# Computed density of states near the Fermi level and Fermi velocity of crystals of space group P4/mmm

The density of states near the Fermi level and Fermi velocity in the following table are calculated values. They were obtained with WC in FLEUR for 12 crystals of space group P4/mmm. The structures used here come from an earlier relaxation with PBEsol, not with the method of the present calculations. Keep in mind that the mean atomic mass is given by the formula. It is not an output of the calculations.

| crystal | DOS within 0.2 eV of the Fermi level (states/eV per atom) | mean atomic mass (u) | mean Fermi velocity (×10⁵ m/s) |
|---|---|---|---|
| Ag3Au | 0.28 | 130.15 | 11.611 |
| VPt | 0.67 | 123.01 | 4.706 |
| Ta2CoCu | 1.04 | 121.09 | 3.373 |
| TiRu2W | 0.69 | 108.46 | 4.759 |
| V3W | 1.39 | 84.17 | 3.968 |
| Pd2SiGe | 0.48 | 78.39 | 6.640 |
| ZnRu2Si | 0.88 | 73.90 | 3.890 |
| HfNbC2 | 0.30 | 73.85 | 7.068 |
| Ti2CuRh | 1.17 | 65.55 | 2.055 |
| Zn3Ni | 0.36 | 63.71 | 6.627 |
| TiCu | 1.13 | 55.71 | 4.060 |
| ZrCrCN | 0.55 | 42.31 | 3.398 |

- The Fermi velocity and the density of states near the Fermi level tend to move in opposite directions in this table, although not every pair of crystals follows the pattern.
- V3W and Ta2CoCu go against this tendency. The Fermi velocity is 3.968 ×10⁵ m/s for V3W and 3.373 ×10⁵ m/s for Ta2CoCu, so it is higher for V3W, but the density of states near the Fermi level of V3W is higher: 1.39 states/eV per atom compared with 1.04 states/eV per atom.
- Likewise, TiCu has a higher Fermi velocity than ZrCrCN (4.060 ×10⁵ m/s and 3.398 ×10⁵ m/s), although the density of states near the Fermi level of TiCu, 1.13 states/eV per atom, is higher than the 0.55 states/eV per atom found for ZrCrCN.
- Compare Ta2CoCu and ZrCrCN. Their Fermi velocity is almost equal, at 3.373 ×10⁵ m/s and 3.398 ×10⁵ m/s, while the density of states near the Fermi level is 1.04 states/eV per atom for Ta2CoCu and 0.55 states/eV per atom for ZrCrCN.